For each of 16 films that contain oxygen, the mean nearest-neighbour distance and band gap were calculated with PBE using VASP and are given in the table below.

| crystal | crystal structure | film | mean nearest-neighbour distance (Å) | band gap (eV) |
|---|---|---|---|---|
| Sr2CuO3(001) | Immm | 19.1 Å | 2.1584 | 0.00 |
| LaLuO3(100) | Pnma | 6.0 Å | 2.1566 | 2.98 |
| Ag2PdO2(010) | Immm | 11.4 Å | 2.1475 | 0.00 |
| SrSnO3(100) | Pnma | 8.7 Å | 2.1308 | 1.37 |
| Y2ZrCdO6(001) | P2_1/c | 11.5 Å | 2.1193 | 2.05 |
| HfTa2O6(10-10) | P-3m1 | 9.4 Å | 2.0284 | 0.00 |
| TiO(10-10) | P-62m | 11.6 Å | 2.0238 | 0.00 |
| Mg3ZnO4(010) | C2/m | 6.0 Å | 2.0051 | 1.47 |
| Li2O(111) | antifluorite | 13.4 Å | 1.9998 | 2.96 |
| MgZn2HgO4(11-20) | P3m1 | 8.4 Å | 1.9766 | 0.77 |
| NbWO4(100) | Cmmm | 10.6 Å | 1.9745 | 0.00 |
| HfTiO4(100) | C2/m | 10.2 Å | 1.9525 | 2.28 |
| Zn2CdO3(11-20) | P3m1 | 5.1 Å | 1.9512 | 1.18 |
| CoPdO2(11-20) | R-3m | 8.6 Å | 1.9064 | 0.00 |
| TiWO4(100) | Imm2 | 4.0 Å | 1.8546 | 0.00 |
| SiO2(100) | P4_2/mnm | 8.5 Å | 1.7442 | 4.56 |

Of all entries, Sr2CuO3(001) has the largest mean nearest-neighbour distance (2.1584 Å). The smallest belongs to SiO2(100) (1.7442 Å). No clear relation between the band gap and the mean nearest-neighbour distance is apparent in these data.